## The band gap and formation energy of crystals that contain tin

The table lists the band gap and formation energy of 7 crystals that contain tin. All values were calculated with rev-vdW-DF2 in Quantum ESPRESSO 7.5.

| crystal | band gap (eV) | formation energy (eV/atom) |
|---|---|---|
| Hf2PtSn2S10 (P3m1) | 0.59 | −0.9855 |
| Ti2MoSn2Se10 (C2) | 0.00 | −0.6345 |
| WSnS4 (P3m1) | 0.00 | −0.4873 |
| Ge3SnSe2S2 (Imm2) | 0.33 | −0.3356 |
| Sn2BiSb3Te8 (Cm) | 0.15 | −0.1956 |
| Ge4SnTe4Se (R3m) | 0.55 | −0.1805 |
| VGaSn2 (R3m) | 0.00 | 0.2501 |

Here the formation energy does not follow the band gap in any clear pattern.